Table of shear modulus, longitudinal speed of sound and transverse speed of sound for crystals of space group C2/m that contain palladium

The table lists the shear modulus, longitudinal speed of sound and transverse speed of sound of 11 crystals of space group C2/m that contain palladium, calculated with EAM in LAMMPS 22 Jul 2025.

| crystal | shear modulus (GPa) | longitudinal speed of sound (km/s) | transverse speed of sound (km/s) |
|---|---|---|---|
| AgAu3Pd2 | 36 | 3.704 | 1.516 |
| CuAgPd2 | 41 | 4.416 | 1.938 |
| Fe4NiPd2Pt | 51 | 4.473 | 2.131 |
| Ni2PdPt | 57 | 4.493 | 2.053 |
| Ni12PdPt2 | 67 | 4.851 | 2.423 |
| Ni3Pd | 60 | 4.913 | 2.478 |
| FePd | 53 | 4.929 | 2.278 |
| CoNi2Pd | 57 | 4.929 | 2.433 |
| Ni12Pd2Pt | 66 | 5.006 | 2.513 |
| Fe2CoNi4Pd | 59 | 5.019 | 2.545 |
| Fe3Co2Pd5 | 58 | 5.050 | 2.379 |

On the whole, a higher transverse speed of sound goes with a higher shear modulus. Fe2CoNi4Pd and Ni12PdPt2 depart from this pattern. The transverse speed of sound is higher for Fe2CoNi4Pd (2.545 km/s) than for Ni12PdPt2 (2.423 km/s), yet the shear modulus of Fe2CoNi4Pd, at 59 GPa, is lower than the 67 GPa found for Ni12PdPt2.